The table below gives distance to the site's neighbours and change in volume per atom for 14 point defects in crystals that contain nitrogen, calculated with PBE using VASP 6.6.1.

```
crystal    crystal structure                      defect  mean distance to neighbours (Å)  change in volume (%)
Zr8C3N5                 Cmm2                    12.5% Nb                             2.29                  -1.6
Ti4AlN3             P6_3/mmc                      25% Ge                             2.87                  -0.3
Al2Ga3N5               I-4m2  Si-doped, cell of 50 atoms                             1.79                  -0.2
Al2PN                    R3m                      25% Ge                             2.38                   0.2
Ga3InN4                   Pc                     6.25% C                             2.04                   0.6
In7P5N2                   Cm                      10% Ge                             2.63                   1.0
Zn2GeSnN4                 Pc                     12.5% C                             2.07                   1.0
Ta3NbN4                   Pm                    8.33% Zr                             2.20                   1.1
HfTiN2                P4/nmm                       25% C                             2.24                   1.8
Ge3N4                  I-43d                     12.5% C                             1.91                   2.1
AlGaB2N4                P3m1  Cd-doped, cell of 32 atoms                             2.08                   2.2
AlGa5N6                 P31m                     16.7% C                             1.98                   2.2
Ga3In5N8                 P-4  Sn-doped, cell of 32 atoms                             2.11                   2.5
W4MoN5                  Amm2                       10% S                             2.57                   8.4
```

The distance to the site's neighbours ranges from 1.79 Å for Si-doped Al2Ga3N5 to 2.87 Å for Ti4AlN3 with 25% Ge. Sorting by distance to the site's neighbours does not put the crystals in any recognisable order of change in volume per atom. If you separate the 5 crystals that contain gallium from the others, their mean distance to the site's neighbours is 2.00 Å, against 2.35 Å for the remainder.